For 6 crystals of space group I-4m2 that contain arsenic I ran WC calculations in SIESTA 5.4.2. The table shows the resulting band gap, formation energy and volume per atom.

```
crystal     band gap (eV)  formation energy (eV/atom)  volume per atom (Å³)
In2AgAsSe2           0.00                     -0.2976                 28.28
In3SbAs2             0.00                     -0.1398                 30.64
Ga5AsP4              1.42                     -0.3793                 20.99
In5AsP4              0.41                     -0.1906                 26.34
Al5AsP4              1.36                     -0.5786                 21.18
Al2AgAsSe2           0.89                     -0.5179                 24.23
```

I see a tendency for a larger band gap to come with a smaller volume per atom, with a few entries that don't follow it. The volume per atom ranges from 20.99 Å³ for Ga5AsP4 up to 30.64 Å³ for In3SbAs2. I get a mean volume per atom of 28.42 Å³ for the 3 crystals that contain indium and 22.13 Å³ for all others. Going down the group (Al5AsP4 21.18 Å³, Ga5AsP4 20.99 Å³, In5AsP4 26.34 Å³), the volume per atom doesn't change in one direction all the way.